For 7 crystals that contain ruthenium, the degrees of spin polarisation near the Fermi level were calculated with PBE using SIESTA, and the results are given below. The crystal structures had been relaxed with PBEsol before these calculations. The column for mean atomic mass follows from the formula of each crystal and does not depend on the calculations.

```
crystal,structure,mean atomic mass (u),degree of spin polarisation (%)
BaSrRu2O6,P4/mmm,52,1.78
CoRu,Cm,80,3.61
Ba2RuSnO6,P4/mmm,59,10.56
AlCo2Ru,Heusler,61,18.77
SrRuO3,I4/mcm,47,26.43
FeRuBi2O6,P4/mmm,67,48.53
HfRuPb2O6,I4/m,79,92.43
```

Among these crystals, the degree of spin polarisation near the Fermi level is highest for HfRuPb2O6 (92.43 %) and lowest for BaSrRu2O6 (1.78 %). Comparing the degree of spin polarisation near the Fermi level with the mean atomic mass across the table reveals no clear pattern.